**Volume per atom, density and minimum direct gap of crystals that contain nitrogen**

For 16 crystals that contain nitrogen, the volume per atom, density and minimum direct gap were calculated with PBE+D3. The program used was SIESTA 5.4.2. The table below shows the results. The mean atomic mass follows from the chemical formula alone, so it is not a calculated result.

| crystal | structure | mean atomic mass (u) | volume per atom (Å³) | density (g/cm³) | minimum direct gap (eV) |
|---|---|---|---|---|---|
| AlN | zinc blende | 20 | 10.573 | 3.2 | 4.3 |
| LiH2N | P4_2/ncm | 6 | 6.936 | 1.4 | 3.6 |
| Mg2SiGeN4 | Pc | 26 | 11.478 | 3.7 | 3.5 |
| Si3N4 | Fd-3m | 20 | 8.424 | 4.0 | 3.3 |
| LiNO3 | R-3c | 14 | 9.580 | 2.4 | 3.2 |
| LiH2N | Pccn | 6 | 7.170 | 1.3 | 3.1 |
| Ba2H3NO6 | P-62m | 32 | 13.349 | 4.0 | 2.5 |
| Ga3AlN4 | P3m1 | 37 | 11.403 | 5.3 | 2.3 |
| Li4HN | I4_1/a | 7 | 9.386 | 1.3 | 2.2 |
| AlGa4N5 | I-4 | 38 | 11.458 | 5.4 | 2.2 |
| Ge3N4 | Fd-3m | 39 | 10.369 | 6.3 | 1.7 |
| InAlN2 | R3m | 42 | 13.214 | 5.3 | 0.9 |
| LiZnN | half-Heusler | 29 | 9.646 | 5.0 | 0.7 |
| AlBAsN | P-6m2 | 32 | 16.591 | 3.2 | 0.7 |
| Ba2H3Se6N | P-62m | 64 | 24.119 | 4.4 | 0.7 |
| AlIn2N3 | I-4m2 | 50 | 14.012 | 5.9 | 0.5 |

In general, the density is higher where the mean atomic mass is higher, although there are exceptions. Compare Ba2H3Se6N and AlGa4N5. Ba2H3Se6N has the higher mean atomic mass, 64 u against 38 u. Its density, however, is lower: 4.4 g/cm³ against 5.4 g/cm³. Why is Ba2H3Se6N less dense than AlGa4N5? Its atoms take up more room, with a volume per atom of 24.119 Å³ compared with 11.458 Å³. Since density is the mean atomic mass divided by the volume per atom, this outweighs the heavier atoms of Ba2H3Se6N. The mean density is 2.3 g/cm³ for the 5 crystals that contain lithium and 4.6 g/cm³ for the crystals that do not.

These calculations say nothing about whether every crystal listed can actually be made. Some are known only from calculations.